## Crystals of space group Pmmm: formation energy, minimum optical phonon frequency and maximum zone-centre phonon frequency without LO shift

The table lists formation energy, minimum optical phonon frequency and maximum zone-centre phonon frequency without LO shift for 12 crystals of space group Pmmm. All values were calculated at the SevenNet-0 level with SevenNet 0.13.0.

| crystal | formation energy (eV/atom) | min. optical phonon at Γ (cm⁻¹) | max. phonon at Γ, no LO shift (cm⁻¹) |
|---|---|---|---|
| NaZnHCl2 | -0.965 | -109.44 | 1796.6 |
| SrCaZrRuO6 | -2.433 | -188.57 | 771.1 |
| BaSrZrPbO6 | -2.467 | -133.01 | 715.4 |
| AlRhMo | 0.032 | -99.49 | 407.0 |
| MnFeNi5Pt | -0.071 | 79.85 | 265.5 |
| MnCoNi5Au | 0.058 | 81.96 | 247.2 |
| VFeCoNi | -0.149 | 34.02 | 231.5 |
| FeCoNiRe | -0.012 | 103.30 | 230.6 |
| InNiCuPd | -0.197 | 78.00 | 214.9 |
| FeCoPd2 | 0.032 | 53.01 | 191.0 |
| Pb4TeSeS2 | -0.485 | -71.60 | 184.6 |
| Ge3Pb3Te5S | -0.194 | -149.50 | 124.8 |

Of all entries, MnCoNi5Au has the highest formation energy, at 0.058 eV/atom, and BaSrZrPbO6 the lowest, at -2.467 eV/atom. A higher formation energy mostly goes with a higher minimum optical phonon frequency.

AlRhMo departs from the tendency relative to InNiCuPd: formation energy 0.032 eV/atom against -0.197 eV/atom, minimum optical phonon frequency -99.49 cm⁻¹ against 78.00 cm⁻¹. Its minimum optical phonon frequency is thus lower although its formation energy is higher. Similar formation energy does not imply similar minimum optical phonon frequency: InNiCuPd has -0.197 eV/atom and 78.00 cm⁻¹, Ge3Pb3Te5S has -0.194 eV/atom and -149.50 cm⁻¹. Where the phonon table shows a negative frequency, the frequency is imaginary, and the structure is not stable in this form.